### Films that contain oxygen: surface energy and mean nearest-neighbour distance

Below are 11 films that contain oxygen. For each, the table gives surface energy and mean nearest-neighbour distance, calculated with PET-OMAD-S in UPET 0.3.1.

<table>
<tr><th>crystal</th><th>crystal structure</th><th>film</th><th>surface energy (J/m²)</th><th>mean nearest-neighbour distance (Å)</th></tr>
<tr><td>VO2(100)</td><td>P4_2/mnm</td><td>9.1 Å</td><td>0.7</td><td>1.8288</td></tr>
<tr><td>TiWO4(100)</td><td>I-4m2</td><td>5.9 Å</td><td>1.5</td><td>1.8319</td></tr>
<tr><td>NbWO4(100)</td><td>Cmmm</td><td>3.5 Å</td><td>1.4</td><td>1.9480</td></tr>
<tr><td>TaAlO4(110)</td><td>I4_1md</td><td>4.6 Å</td><td>1.2</td><td>1.8378</td></tr>
<tr><td>GeO2(0001)</td><td>P3_121</td><td>11.6 Å</td><td>0.6</td><td>1.7427</td></tr>
<tr><td>TiO2(001)</td><td>I4_1/amd</td><td>7.2 Å</td><td>1.2</td><td>1.9260</td></tr>
<tr><td>Ta2O5(001)</td><td>C2/c</td><td>8.0 Å</td><td>1.6</td><td>1.8462</td></tr>
<tr><td>MgO(11-20)</td><td>P6_3/mmc</td><td>7.0 Å</td><td>1.3</td><td>1.9912</td></tr>
<tr><td>TaVO5(100)</td><td>Pmn2_1</td><td>9.4 Å</td><td>0.6</td><td>1.7662</td></tr>
<tr><td>SnSiO4(100)</td><td>P-42_1m</td><td>6.7 Å</td><td>1.1</td><td>1.7912</td></tr>
<tr><td>TaNbW2O8(010)</td><td>Cmm2</td><td>7.0 Å</td><td>1.4</td><td>1.9355</td></tr>
</table>

As a rule, a higher surface energy goes with a larger mean nearest-neighbour distance. Some crystals may not follow it. One exception is Ta2O5(001) compared with MgO(11-20). The surface energy of Ta2O5(001) is higher (1.6 J/m² against 1.3 J/m²). Its mean nearest-neighbour distance, 1.8462 Å, is still smaller than the 1.9912 Å of MgO(11-20). At the top of the range is MgO(11-20), with the largest mean nearest-neighbour distance: 1.9912 Å. At the bottom is GeO2(0001), with 1.7427 Å.